# Elastic constant C11, elastic constant C12, elastic constant C44 and density of states near the Fermi level of crystals of two elements

Here we look at 7 crystals of two elements. For each one, the elastic constant C11, elastic constant C12, elastic constant C44 and density of states near the Fermi level were computed with PBEsol, using VASP, and the results are collected in the table.

| crystal | structure | C11 (GPa) | C12 (GPa) | C44 (GPa) | DOS within 0.2 eV of the Fermi level (states/eV per atom) |
|---|---|---|---|---|---|
| YTe | WC type | 92.2 | 44.7 | 62.06 | 1.321 |
| CdTe | NiAs type | 68.9 | 49.1 | 9.11 | 0.221 |
| InAg3 | Fm-3m | 101.2 | 104.1 | 58.82 | 0.264 |
| NiCu | P4/mmm | 319.4 | 104.3 | 112.97 | 0.965 |
| V2C | CdI2 type | 467.0 | 139.5 | 48.13 | 0.541 |
| Cu3P | P6_3/mmc | 169.1 | 183.9 | 28.00 | 0.076 |
| HfAu2 | I4/mmm | 191.9 | 186.7 | 70.99 | 0.478 |

Of all the crystals listed, YTe has the highest density of states near the Fermi level and Cu3P the lowest density of states near the Fermi level, with 1.321 states/eV per atom and 0.076 states/eV per atom. There is a tendency here, though not a strict law. A higher elastic constant C44 generally goes with a higher density of states near the Fermi level. Not every pair follows this rule. InAg3 has a higher elastic constant C44 than V2C (58.82 GPa against 48.13 GPa), yet its density of states near the Fermi level is lower: 0.264 states/eV per atom against 0.541 states/eV per atom.